**Outward shift of the neighbours and density of states near the Fermi level for point defects in crystals that contain titanium**

For 12 point defects in crystals that contain titanium, the table reports outward shift of the neighbours and density of states near the Fermi level. All entries come from PBE calculations run in GPAW.

| crystal | crystal structure | defect | mean outward shift of neighbours (Å) | DOS within 0.4 eV of the Fermi level (states/eV per atom) |
|---|---|---|---|---|
| TiCu | WC type | Cu vacancy, cell of 35 atoms | -0.05 | 1.0 |
| ZrTiSi4 | Amm2 | Ti-on-Zr antisite, cell of 30 atoms | -0.05 | 0.3 |
| Ti4H5 | P-42m | H vacancy (site 1 of 3), cell of 35 atoms | -0.04 | 0.6 |
| TiCoSi2Ge2 | R3m | Si vacancy (10-fold site), cell of 23 atoms | -0.04 | 0.5 |
| TiAl | P4/mmm | Ti-on-Al antisite, cell of 32 atoms | -0.02 | 0.9 |
| TiTaRe2 | Heusler | Ti-on-Ta antisite, cell of 32 atoms | -0.01 | 0.6 |
| TiBe12 | I4/mmm | Be vacancy (12-fold site), cell of 25 atoms | 0.01 | 0.2 |
| TiTaNbC3 | P3m1 | Nb-on-Ti antisite, cell of 24 atoms | 0.02 | 0.3 |
| Ti2SiGe | Pmmm | Ge-on-Ti antisite (site 2 of 2), cell of 32 atoms | 0.02 | 0.6 |
| TiWPC | P-6m2 | P vacancy (next to 6 Ti), cell of 31 atoms | 0.03 | 0.5 |
| Ti5Te4 | I4/m | Te-on-Ti antisite (12-fold site), cell of 27 atoms | 0.07 | 0.9 |
| Ti2AlC | P6_3/mmc | Al-on-C antisite, cell of 32 atoms | 0.25 | 0.5 |

Averaged over the 3 crystals that contain carbon, the outward shift of the neighbours is 0.10 Å. For the rest, it is -0.01 Å. Between outward shift of the neighbours and density of states near the Fermi level, the table shows no evident link.